### Calculated formation energy and volume per atom of crystals of space group P4/mmm

This entry covers 15 crystals of space group P4/mmm. Their formation energy and volume per atom were calculated with SevenNet-0, using SevenNet. The mean atomic mass needs no calculation. The formula fixes it.

```
crystal     formation energy (eV/atom)  mean atomic mass (u)  volume per atom (Å³)
ScV4N5                          -0.604                 31.88                  15.4
Ca2TiTaO6                       -2.996                 40.50                  12.5
KSrHf2O6                        -2.983                 57.97                  14.4
BaCaRu2O6                       -1.725                 47.55                  12.8
ScH2F                           -1.402                 16.49                  15.8
TiNbCo6                         -0.237                 61.80                  11.9
Fe3Ni2                          -0.029                 56.98                  11.4
MgZnO2                          -2.042                 30.42                   9.9
Ca2GaAuO4                       -1.713                 51.36                  13.6
ZrHf2Pb3O9                      -2.523                 80.92                  14.5
Ca2TaInO6                       -2.526                 47.19                  13.7
Al3Ni2                          -0.541                 39.67                  12.9
GePb3Te4                        -0.322                150.58                  33.5
BaTi2SnO6                       -2.679                 44.78                  12.7
Ba3Zr2TaO9                      -3.158                 61.29                  15.0
```

Knowing the volume per atom of a crystal in this table says little about its formation energy. The highest formation energy here is -0.029 eV/atom, for Fe3Ni2. The lowest is -3.158 eV/atom, for Ba3Zr2TaO9. The 9 crystals that contain oxygen have a mean formation energy of -2.483 eV/atom. The others have a mean of -0.522 eV/atom.

Some of these crystals exist only on paper. The calculations do not tell which of them can be made.